## Data set: maximum gap near the Fermi level, outward shift of the neighbours and defect formation energy of iodine vacancies in crystals that contain iodine

VASP was used with PBE+D3(BJ) to calculate the maximum gap near the Fermi level, outward shift of the neighbours and defect formation energy of the 12 iodine vacancies in crystals that contain iodine tabulated below.

| crystal | crystal structure | defect | max. gap near the Fermi level (eV) | mean outward shift of neighbours (Å) | defect formation energy (eV) |
|---|---|---|---|---|---|
| SbI3 | P-31m | I vacancy, cell of 23 atoms | 0.65 | -0.2 | 2.171 |
| PI3 | R-3 | I vacancy, cell of 31 atoms | 0.66 | -0.3 | 1.780 |
| Sb2SeSI2 | Pmn2_1 | I vacancy (site 1 of 2), cell of 23 atoms | 0.82 | -0.2 | 2.261 |
| SbSeI | Pnma | I vacancy, cell of 23 atoms | 0.83 | -0.1 | 2.268 |
| MgHgI4 | P2_1/m | I vacancy (site 3 of 4), cell of 23 atoms | 1.01 | 1.6 | 2.383 |
| BiSeI | Pnma | I vacancy, cell of 23 atoms | 1.05 | -0.1 | 2.396 |
| InAgI4 | P2/m | I vacancy (next to 1 Ag and 2 In), cell of 23 atoms | 1.24 | 0.3 | 2.139 |
| SnPb2I4Br2 | P3m1 | I vacancy (site 2 of 4), cell of 35 atoms | 1.32 | -0.2 | 2.704 |
| ZnI2O6 | P3 | I vacancy (site 2 of 2), cell of 26 atoms | 1.57 | 0.4 | 7.191 |
| LiAuI4 | P2_1/c | I vacancy (2-fold site), cell of 23 atoms | 1.71 | 0.2 | 1.475 |
| LiAgAu2I8 | P-1 | I vacancy (next to 1 Au and 2 Li), cell of 23 atoms | 1.72 | 0.2 | 1.501 |
| LaIO | P4/nmm | I vacancy, cell of 23 atoms | 2.45 | 0.0 | 3.959 |

Across these entries, defect formation energy does not follow maximum gap near the Fermi level in any obvious way. At 7.191 eV, the defect formation energy of the I vacancy in ZnI2O6 is the highest in the table, whereas that of the I vacancy in LiAuI4, at 1.475 eV, is the lowest.